For 9 crystals that contain manganese, the net spin moments per atom were calculated with PBE using VASP 6.6.1. The values are given below. The mean atomic mass in the table is not a result of the calculations but follows directly from the formula.

| crystal | structure | net moment per atom (μB) | mean atomic mass (u) |
|---|---|---|---|
| Cs2MnNiI6 | P-3m1 | 0.300 | 114 |
| Mn5CuAu4 | Imma | 0.437 | 113 |
| Lu2Mn2SiGe3 | Immm | 0.539 | 88 |
| Mn3Ni6Pd5As7 | P-6 | 0.246 | 75 |
| La2Mn3FeSi4 | P-4m2 | 0.610 | 61 |
| Mn2Ni5 | Immm | 1.432 | 58 |
| Mn2NiO3 | P-3m1 | 0.000 | 36 |
| MnMoO4 | P2/c | 0.833 | 36 |
| MnO | NiAs type | 0.000 | 35 |

The values of mean atomic mass show no clear dependence on net spin moment per atom here.